Calculated outward shift of the neighbours and maximum shift of a host atom of arsenic vacancies

Here 8 arsenic vacancies are set side by side by their outward shift of the neighbours and maximum shift of a host atom. Every value was computed with PBE using GPAW.

```
crystal       crystal structure                                                defect  mean outward shift of neighbours (Å)  max. shift of a host atom (Å)
In3AsP2                   I-4m2                          As vacancy, cell of 29 atoms                                 −0.33                          0.403
GaAlAs2                   P-4m2                          As vacancy, cell of 31 atoms                                 −0.21                          0.383
AlIn2As2P                  P3m1  As vacancy (next to 1 Al and 3 In), cell of 23 atoms                                 −0.19                          0.348
Ga2InAs3                   P3m1  As vacancy (next to 1 Ga and 3 In), cell of 23 atoms                                 −0.19                          0.376
AlGa5As6                   C222  As vacancy (next to 1 Al and 3 Ga), cell of 23 atoms                                 −0.17                          0.474
AlGa2Sb2As                   Cm            As vacancy (site 2 of 2), cell of 35 atoms                                 −0.10                          0.632
Ga4Sb3As                   Amm2                          As vacancy, cell of 31 atoms                                  0.00                          0.636
Al2In4Sb3As3                 Cm            As vacancy (site 2 of 3), cell of 23 atoms                                  0.11                          0.707
```

As a rule, crystals with a larger maximum shift of a host atom here also have a larger outward shift of the neighbours, though the pattern is not without exceptions. The trend does not always hold. The As vacancy in In3AsP2 has a larger maximum shift of a host atom than the As vacancy in AlIn2As2P (0.403 Å against 0.348 Å), yet its outward shift of the neighbours is smaller: −0.33 Å compared with −0.19 Å. Among the 3 entries that contain antimony, the mean outward shift of the neighbours is 0.00 Å, while for the others it is −0.22 Å. Of all the crystals listed, the As vacancy in Al2In4Sb3As3 has the largest outward shift of the neighbours, namely 0.11 Å, and the As vacancy in In3AsP2 the smallest, namely −0.33 Å.